Calculations with r2SCAN+rVV10 in the unnamed code gave the outward shift of the neighbours and gap between filled and empty levels of 8 tin vacancies. The table shows the results.

```
crystal,crystal structure,defect,mean outward shift of neighbours (Å),gap between filled and empty levels (eV)
Si3Ge5Sn2,Imm2,"Sn vacancy, cell of 29 atoms",-0.4,0.00
Ca3SnO,Pm-3m,"Sn vacancy, cell of 34 atoms",0.1,0.00
SnS2,CdI2 type,"Sn vacancy, +1.6% biaxial strain in the (0001) plane, cell of 26 atoms",0.0,0.81
PtSnS4,P2/m,"Sn vacancy, cell of 23 atoms",0.0,0.08
Ge3SnSe3S,Pm,"Sn vacancy, cell of 31 atoms",-0.1,0.00
HfPtSn2S8,P3m1,"Sn vacancy (site 1 of 2), cell of 35 atoms",-0.2,0.15
CdSn5S6,Pm,"Sn vacancy (site 4 of 5), cell of 23 atoms",0.2,0.00
MgSn2Pb2Se5,Imm2,"Sn vacancy (site 2 of 2), cell of 29 atoms",0.1,0.02
```

There is no clear trend between the gap between filled and empty levels and the outward shift of the neighbours among these crystals. The outward shift of the neighbours ranges from -0.4 Å for the Sn vacancy in Si3Ge5Sn2 to 0.2 Å for the Sn vacancy in CdSn5S6.